# Crystals that contain iridium: calculated mean nearest-neighbour distance, density and formation energy

Covered here: 11 crystals that contain iridium, each with its mean nearest-neighbour distance, density and formation energy as calculated by LDA in GPAW.

```json
[
  {"crystal": "IrO2", "structure": "fluorite", "mean nearest-neighbour distance (Å)": 2.0985, "density (g/cm³)": 13.1, "formation energy (eV/atom)": -0.78},
  {"crystal": "CoIrSiGe", "structure": "Pmn2_1", "mean nearest-neighbour distance (Å)": 2.3301, "density (g/cm³)": 11.0, "formation energy (eV/atom)": -0.48},
  {"crystal": "Al4CoIr", "structure": "P4/mmm", "mean nearest-neighbour distance (Å)": 2.4524, "density (g/cm³)": 6.4, "formation energy (eV/atom)": -0.57},
  {"crystal": "Al3NiRhIr", "structure": "P4mm", "mean nearest-neighbour distance (Å)": 2.5173, "density (g/cm³)": 9.6, "formation energy (eV/atom)": -0.89},
  {"crystal": "Li6Zn2Ir6GeSn", "structure": "Fmm2", "mean nearest-neighbour distance (Å)": 2.5473, "density (g/cm³)": 11.9, "formation energy (eV/atom)": -0.23},
  {"crystal": "TiAl5Ir", "structure": "P4/mmm", "mean nearest-neighbour distance (Å)": 2.5618, "density (g/cm³)": 5.7, "formation energy (eV/atom)": -0.55},
  {"crystal": "Ta7Ir", "structure": "Pm-3", "mean nearest-neighbour distance (Å)": 2.6221, "density (g/cm³)": 17.9, "formation energy (eV/atom)": -0.22},
  {"crystal": "Rh3Ir", "structure": "P-6m2", "mean nearest-neighbour distance (Å)": 2.6625, "density (g/cm³)": 15.5, "formation energy (eV/atom)": 0.02},
  {"crystal": "Al9AgIrRu", "structure": "P4mm", "mean nearest-neighbour distance (Å)": 2.6825, "density (g/cm³)": 6.1, "formation energy (eV/atom)": -0.25},
  {"crystal": "Pd3Ir", "structure": "P-6m2", "mean nearest-neighbour distance (Å)": 2.6936, "density (g/cm³)": 15.1, "formation energy (eV/atom)": 0.08},
  {"crystal": "ZrGaIr4", "structure": "F-43m", "mean nearest-neighbour distance (Å)": 2.6963, "density (g/cm³)": 16.3, "formation energy (eV/atom)": -0.26}
]
```

- As a rule, though not always, the entries with a larger mean nearest-neighbour distance also show a higher formation energy.
- ZrGaIr4 and Ta7Ir run against this tendency: ZrGaIr4 has the larger mean nearest-neighbour distance of the two (2.6963 Å against 2.6221 Å), yet its formation energy is lower (-0.26 eV/atom against -0.22 eV/atom).
- Among all entries, ZrGaIr4 shows the largest mean nearest-neighbour distance (2.6963 Å) and IrO2 the smallest (2.0985 Å).